The table lists formation energy, density and mean nearest-neighbour distance for 9 crystals that contain antimony, calculated with LDA in CP2K. Calculations of this kind leave open whether each crystal can be made. Some of them exist only on paper.

```
crystal	formation energy (eV/atom)	density (g/cm³)	mean nearest-neighbour distance (Å)
AlSb (P4/mmm)	0.2179	5.728	3.04
InSb3Te4Se2 (R3m)	-0.1995	6.631	2.92
CdSnSb2 (I-42d)	-0.0006	5.936	2.78
Zn2SiGeSb4 (Pc)	0.0471	5.557	2.57
AlSb2As3 (P3m1)	0.0447	4.864	2.56
Al3SbAs2 (Imm2)	-0.3798	4.030	2.47
Ga4SbAs2P (R3m)	-0.2677	5.264	2.42
Al2GaB3Sb6 (P3m1)	0.2897	5.445	2.38
B4SbP3 (Amm2)	-0.1444	4.192	1.97
```

Of all entries, InSb3Te4Se2 shows the highest density (6.631 g/cm³) and Al3SbAs2 the lowest (4.030 g/cm³). In most pairs of crystals, the one with the higher density also has the larger mean nearest-neighbour distance. The tendency does not hold for Al2GaB3Sb6 and AlSb2As3. Despite a higher density (5.445 g/cm³ against 4.864 g/cm³), Al2GaB3Sb6 has a smaller mean nearest-neighbour distance, 2.38 Å against 2.56 Å. For the 3 crystals that contain arsenic, the mean density comes to 4.719 g/cm³. The other crystals give 5.582 g/cm³.